Using FLEUR with PBE, the densities of states near the Fermi level were calculated for 9 crystals that contain manganese, and the table below presents them side by side. While the other values are calculated, the mean atomic mass simply follows from the chemical formula of each crystal.

```
crystal      structure  DOS within 0.2 eV of the Fermi level (states/eV per atom)  mean atomic mass (u)
MnFeB8            C2/m                                                       0.13                 19.73
Li2MnCoP2        P-4m2                                                       0.54                 31.62
MnAlNi6         P4/mmm                                                       0.88                 54.26
MnFeNi6         P4/mmm                                                       0.71                 57.87
MnCo4Ni3         P-4m2                                                       1.07                 58.34
MnNi6Pt         P4/mmm                                                       1.46                 75.27
MnFeSn4           I422                                                       0.63                 97.60
Mn5Pd3Pt2         P2/m                                                       0.41                 98.41
MnFe4Pd3Pt2         Pm                                                       0.70                 98.77
```

The density of states near the Fermi level does not appear to follow the mean atomic mass in any clear way for these crystals. The two ends of the table in density of states near the Fermi level are MnNi6Pt, with 1.46 states/eV per atom, and MnFeB8, with 0.13 states/eV per atom, the former having the highest density of states near the Fermi level and the latter the lowest density of states near the Fermi level.